Table of elastic constant C33, Young's modulus, elastic constant C12 and minimum direct gap for crystals of space group P3m1

This table covers 10 crystals of space group P3m1. For each one it gives the elastic constant C33, Young's modulus, elastic constant C12 and minimum direct gap. We calculated these with PBE+D3(BJ), using the unnamed plane-wave code.

```
crystal     C33 (GPa)  Young's modulus (GPa)  C12 (GPa)  minimum direct gap (eV)
CdPbI4           20.6                   19.0      13.23                     2.22
HfSeS            44.0                   65.6      24.80                     1.57
SiSeS            37.2                   76.4      41.19                     1.45
Hf4SeS7          42.3                   67.0      25.62                     0.89
Zr2Se3S          48.0                   63.9      23.24                     0.89
MoSeS            64.1                  103.7      46.63                     0.83
MgCdPI           30.2                   19.0      36.95                     0.46
CeSO             58.9                   62.2      59.54                     0.39
TiSn3Se4S4       34.3                   55.5      30.79                     0.36
Ga3InTe4         33.0                   41.6      19.38                     0.27
```

7 crystals in the table contain sulfur. Their mean Young's modulus is 70.6 GPa. The other crystals have a mean Young's modulus of 26.5 GPa. The Young's modulus and the elastic constant C33 tend to rise together. A crystal with a higher Young's modulus usually has a higher elastic constant C33 too. Compare SiSeS with CeSO. The Young's modulus is higher for SiSeS (76.4 GPa) than for CeSO (62.2 GPa). But the elastic constant C33 of SiSeS (37.2 GPa) is lower than that of CeSO (58.9 GPa).